Band gap and formation energy across crystals that contain phosphorus

We ran r2SCAN calculations in GPAW 26.7.0 on 9 crystals that contain phosphorus, and what you see in the table are the resulting band gap and formation energy. Keep in mind that the mean atomic mass comes from the formula, not from the calculations.

| crystal | band gap (eV) | mean atomic mass (u) | formation energy (eV/atom) |
|---|---|---|---|
| Y3TlP4 (Pm-3m) | 0.0 | 74.4 | −1.281 |
| NbP2 (C2/m) | 0.0 | 51.6 | −0.780 |
| Ta3Nb3As5P (Cm) | 0.0 | 102.3 | −0.776 |
| V4AsPC2 (P-3m1) | 0.0 | 41.7 | −0.716 |
| Hf2Ni8AsP3 (Amm2) | 0.0 | 71.0 | −0.716 |
| AlGa7P8 (P3m1) | 1.8 | 47.7 | −0.530 |
| AlIn5As5P (Pm) | 0.5 | 83.9 | −0.424 |
| ZnP4 (P4_12_12) | 1.2 | 37.9 | −0.150 |
| Au3PS3 (R3c) | 2.0 | 102.6 | −0.104 |

Among these crystals, Au3PS3 has the highest formation energy, −0.104 eV/atom, while Y3TlP4 has the lowest, −1.281 eV/atom. Now compare band gap with formation energy: crystals with a larger band gap mostly have a higher formation energy too. Against the trend, AlGa7P8 has a larger band gap than AlIn5As5P, 1.8 eV against 0.5 eV, and a formation energy that is lower, −0.530 eV/atom against −0.424 eV/atom.